## Distance to the site's neighbours and change in volume per atom of point defects in crystals that contain copper, calculated

Calculated values of distance to the site's neighbours and change in volume per atom follow for 15 point defects in crystals that contain copper. Method: PBEsol. Program: unnamed code.

| crystal | crystal structure | defect | mean distance to neighbours (Å) | change in volume (%) |
|---|---|---|---|---|
| Cu2ZnSnSe4 | I-42m | C-doped, cell of 32 atoms | 1.973 | −3.505 |
| LaCu7O12 | Im-3 | Zn-doped, cell of 40 atoms | 2.027 | 0.643 |
| InCuSe2 | I-42d | 10% Be | 2.266 | −0.133 |
| In2Cu2SeS3 | C2 | Zn-doped, cell of 32 atoms | 2.374 | 1.647 |
| Na2LiCuSe2 | P-6m2 | 12.5% Cl | 2.388 | 3.865 |
| CuRh2Se4 | spinel | As-doped, cell of 28 atoms | 2.392 | −0.696 |
| NiCu | P4/mmm | Al-doped, cell of 32 atoms | 2.505 | 0.811 |
| SrCuSeF | P4/nmm | Sb-doped, cell of 32 atoms | 2.552 | 1.995 |
| GaCuSe2 | I-42d | 12.5% Cl | 2.560 | 1.995 |
| NiCu2Ag | P2_1/m | 25% Li | 2.573 | 1.066 |
| TiAl2NiCu4 | Pmmm | 25% Ge, +1% biaxial strain in the (010) plane | 2.671 | 0.850 |
| Cr4InCuSe8 | F-43m | Bi-doped, cell of 28 atoms | 2.681 | 1.097 |
| Cu3AsS4 | I-42m | I-doped, cell of 32 atoms | 2.688 | 3.074 |
| CuAuSn8 | C222 | 4.17% Sb | 2.938 | −0.079 |
| In4CuAg | I422 | 6.25% Ge | 3.230 | −0.976 |

In this table the change in volume per atom and the distance to the site's neighbours show no clear relation.